### Computed formation energy and minimum direct gap for crystals that contain tin

Using GPAW with r2SCAN, we computed the formation energy and minimum direct gap of 9 crystals that contain tin, and the table reports the results.

```
crystal               formation energy (eV/atom)  minimum direct gap (eV)
CaSnF6 (Fm-3m)                           -3.3207                      6.8
Ca2HfSnO6 (C2/m)                         -3.0530                      4.8
HfSiGe2Sn4O16 (Fmmm)                     -2.1295                      2.1
TaSn2BiO6 (Fm-3m)                        -1.5495                      0.9
SnO2 (P3_221)                            -1.4747                      2.4
PtSnSe (P2_13)                           -0.6336                      0.9
K2SnAs2 (Ibam)                           -0.5443                      1.4
Ge2SnTe2Se (Cm)                          -0.1479                      0.6
WSn2 (P6_222)                             0.5599                      0.5
```

The formation energy and the minimum direct gap broadly move in opposite directions: a higher formation energy usually goes with a smaller minimum direct gap. An example that departs from the trend is K2SnAs2. Its formation energy of -0.5443 eV/atom lies above the -1.5495 eV/atom of TaSn2BiO6, yet its minimum direct gap is larger: 1.4 eV against 0.9 eV. Among these crystals, CaSnF6 has the largest minimum direct gap, 6.8 eV, and WSn2 the smallest, 0.5 eV.